**Computed values of Debye temperature, mean nearest-neighbour distance and elastic constant C12 across crystals that contain magnesium**

Listed below are 12 crystals that contain magnesium together with their Debye temperature, mean nearest-neighbour distance and elastic constant C12. Each value is the result of a PET-OMAD-S calculation performed in UPET.

| crystal | elastic Debye temperature (K) | mean nearest-neighbour distance (Å) | C12 (GPa) |
|---|---|---|---|
| BaMgAl3 (I-4m2) | 351.9 | 2.87 | 24.3 |
| MgCd3Te4 (P-4m2) | 157.1 | 2.80 | 23.6 |
| LiMgSn (half-Heusler) | 212.0 | 2.76 | 27.5 |
| LiMg2Pt (Heusler) | 304.4 | 2.75 | 59.9 |
| MgZnCdTe3 (P3m1) | 178.9 | 2.71 | 30.3 |
| MgZnTe2 (P-4m2) | 197.7 | 2.68 | 20.7 |
| Mg2Zn2Te3Se (R3m) | 198.7 | 2.62 | 33.0 |
| Mg2SeS (R3m) | 267.9 | 2.48 | 39.5 |
| Mg2SiGeSe6 (R3) | 292.0 | 2.47 | 44.6 |
| MgB2 (P6/mmm) | 1045.1 | 2.01 | 77.5 |
| Mg3TiB8 (P6/mmm) | 1084.8 | 1.99 | 72.3 |
| Mg4Si3SnN8 (R3m) | 635.2 | 1.83 | 95.4 |

There is a general tendency for the elastic constant C12 to be lower in crystals with a larger mean nearest-neighbour distance. Not every pair follows the trend, however. LiMgSn has a larger mean nearest-neighbour distance than MgZnTe2, with 2.76 Å compared with 2.68 Å, but its elastic constant C12 of 27.5 GPa is higher than the 20.7 GPa of MgZnTe2. With a mean nearest-neighbour distance of 2.76 Å, LiMgSn is close to LiMg2Pt (2.75 Å). Their elastic constants C12, however, are clearly different: 27.5 GPa for LiMgSn and 59.9 GPa for LiMg2Pt. The mean nearest-neighbour distance ranges from 1.83 Å for Mg4Si3SnN8 to 2.87 Å for BaMgAl3.